## Mean nearest-neighbour distance and maximum zone-centre phonon frequency without LO shift of crystals of space group Imm2

The table below covers 19 crystals of space group Imm2. The mean nearest-neighbour distance and maximum zone-centre phonon frequency without LO shift in it were calculated with PET-MAD-S 1.6, using UPET.

```
crystal,mean nearest-neighbour distance (Å),"max. phonon at Γ, no LO shift (cm⁻¹)"
InAu2Sb3,2.70,172
Zn2HgTe2Se,2.60,195
CuAuSn2,2.65,221
In2GeTe2S2,2.59,276
In5Sb3P2,2.64,312
LaZn2Si2,2.59,312
HfTaW2Mo2,2.78,323
CaZn2Si2,2.58,356
AlIn2As2P,2.52,377
GeSn4C,2.49,457
NbMoN2,2.19,503
Nb2RuWN3,2.12,595
TaNbWC3,2.20,614
HfNbWN3,2.16,619
Hf2Ti3SiCN3,2.16,642
TiNb3N4,2.20,648
Ta2NbN3,2.21,716
Ta2NbWO8,1.99,754
B3As2P,2.00,756
```

For maximum zone-centre phonon frequency without LO shift, the two ends are B3As2P at 756 cm⁻¹ and InAu2Sb3 at 172 cm⁻¹. If you sort by maximum zone-centre phonon frequency without LO shift, the mean nearest-neighbour distance mostly goes down, so a higher maximum zone-centre phonon frequency without LO shift tends to come with a smaller mean nearest-neighbour distance.

If you compare Ta2NbN3 with Nb2RuWN3, it goes against the trend. Ta2NbN3 has the higher maximum zone-centre phonon frequency without LO shift (716 cm⁻¹ against 595 cm⁻¹), and still its mean nearest-neighbour distance (2.21 Å) is larger than that of Nb2RuWN3 (2.12 Å). Averaged over the 7 crystals that contain niobium, the maximum zone-centre phonon frequency without LO shift is 636 cm⁻¹, while the others come to 367 cm⁻¹.

Calculations of this kind do not show whether all of these crystals can be made, and some of them exist only on paper.